Density of states near the Fermi level and volume per atom of crystals that contain copper

Listed here are 13 crystals that contain copper with their density of states near the Fermi level and volume per atom, calculated at the PBEsol level using GPAW 26.7.0. Not all of these crystals are necessarily possible to make, and calculations of this kind do not settle the question. Some exist only on paper.

\begin{tabular}{lrrr}
\hline
crystal & structure & DOS within 0.2 eV of the Fermi level (states/eV per atom) & volume per atom (Å³) \\
\hline
CuPbH3 & cubic perovskite & 0.21 & 10.182 \\
ZnCu5 & P-3m1 & 0.30 & 11.770 \\
NbCo3Cu3Os & P-4m2 & 1.09 & 12.002 \\
GaCu6Sn & Pmm2 & 0.28 & 13.029 \\
Cu3Sn & Fm-3m & 0.21 & 13.929 \\
Cu5Sn & P-6m2 & 0.33 & 13.944 \\
Ti2TaCu3 & P3m1 & 1.07 & 14.437 \\
InCuAgRu & Pmmm & 0.74 & 15.275 \\
TiVCd3Cu3 & P4mm & 0.74 & 15.514 \\
Zn3CuSn2 & Pmm2 & 0.32 & 18.640 \\
LuYCuOs & F-43m & 0.53 & 18.781 \\
In4CuAuSn4 & C2 & 0.40 & 23.592 \\
MnCu2SnTe4 & I-42m & 0.28 & 28.070 \\
\hline
\end{tabular}

Across this set, the density of states near the Fermi level gives no reliable indication of the volume per atom. Crystals that contain tin, of which there are 6, average 0.30 states/eV per atom in density of states near the Fermi level, while the others average 0.67 states/eV per atom.